Listed: bulk modulus, maximum atomic spin moment, mean nearest-neighbour distance and shear modulus of 15 crystals that contain manganese. All values were calculated with PBE in Quantum ESPRESSO 7.5.

| crystal | structure | bulk modulus (GPa) | max. spin moment of an atom (μB) | mean nearest-neighbour distance (Å) | shear modulus (GPa) |
|---|---|---|---|---|---|
| MnAl | P4/mmm | 128.4 | 2.4 | 2.62 | 83.3 |
| MgMnSeS | Pmm2 | 52.3 | 4.2 | 2.48 | 16.4 |
| MnZn3 | Cu3Au type | 85.8 | 2.9 | 2.69 | 47.7 |
| MnCdS2 | Pmn2_1 | 56.5 | 4.1 | 2.45 | 16.9 |
| SrMnO3 | cubic perovskite | 163.3 | 2.4 | 2.08 | 101.2 |
| MnTlF3 | cubic perovskite | 64.9 | 4.2 | 2.33 | 23.4 |
| CsMnF3 | cubic perovskite | 59.3 | 4.3 | 2.37 | 27.1 |
| NaMnF3 | cubic perovskite | 63.6 | 4.2 | 2.27 | 21.5 |
| MnPtSb | half-Heusler | 110.4 | 3.9 | 2.70 | 29.2 |
| RbMnF3 | cubic perovskite | 61.0 | 4.2 | 2.33 | 27.6 |
| MnTe | rock salt | 45.0 | 4.2 | 2.88 | 29.4 |
| MnAu | CsCl type | 114.9 | 4.0 | 2.79 | 36.2 |
| Mn3PdN | Pm-3m | 154.0 | 2.7 | 2.13 | 70.9 |
| MnFePd6 | Fm-3m | 163.3 | 3.9 | 2.76 | 64.8 |
| MnRh | CsCl type | 185.5 | 3.5 | 2.63 | 86.5 |

The bulk modulus and the shear modulus tend to increase together. Against the tendency, the shear modulus of NaMnF3 is lower than that of MnTe (21.5 GPa against 29.4 GPa), although NaMnF3 has the higher bulk modulus (63.6 GPa against 45.0 GPa). Shear modulus: maximum for SrMnO3 (101.2 GPa), minimum for MgMnSeS (16.4 GPa).